### Films that contain oxygen: calculated minimum direct gap and ionisation energy

This entry collects minimum direct gap and ionisation energy for 15 films that contain oxygen. The values come from r2SCAN+rVV10 calculations carried out in VASP 6.6.1. These calculations start from structures that had already been relaxed with r2SCAN.

\begin{tabular}{lrrrr}
\hline
crystal & crystal structure & film & minimum direct gap (eV) & ionisation energy (eV) \\
\hline
CsClO3(11-20) & R3m & 9.5 Å & 5.9 & 6.652 \\
NaCNO(11-20) & R3m & 5.2 Å & 5.0 & 6.225 \\
LaOF(0001) & R-3m & 20.1 Å & 4.5 & 5.835 \\
MgSiO3(001) & C2/c & 4.9 Å & 4.0 & 6.023 \\
Ga2O3(0001) & R-3c & 6.7 Å & 3.7 & 7.277 \\
SnSiO4(010) & P2\_12\_12 & 4.9 Å & 3.6 & 8.434 \\
LiHC2O2(010) & P-1 & 14.1 Å & 3.4 & 6.608 \\
ThSeO(100) & P4/nmm & 4.0 Å & 3.4 & 6.333 \\
LaVO4(110) & I4\_1/amd & 10.5 Å & 3.2 & 7.417 \\
Al2CO(11-20) & P-6m2 & 5.2 Å & 2.9 & 4.998 \\
ZrO2(010) & P2\_1/c & 10.4 Å & 2.4 & 3.763 \\
BiVO4(110) & I4\_1/amd & 7.7 Å & 2.4 & 7.725 \\
Ta2O5(010) & Pmmn & 19.5 Å & 2.4 & 5.872 \\
TiGeO4(010) & Cmmm & 6.4 Å & 2.2 & 8.228 \\
In2O3(0001) & R-3c & 4.9 Å & 1.6 & 5.709 \\
\hline
\end{tabular}

The ionisation energy is highest for SnSiO4(010), at 8.434 eV, and lowest for ZrO2(010), at 3.763 eV. Knowing the ionisation energy of a crystal in this set gives little indication of its minimum direct gap. LaOF(0001) and Ta2O5(010) are well matched in ionisation energy (5.835 eV, 5.872 eV) yet far apart in minimum direct gap (4.5 eV, 2.4 eV).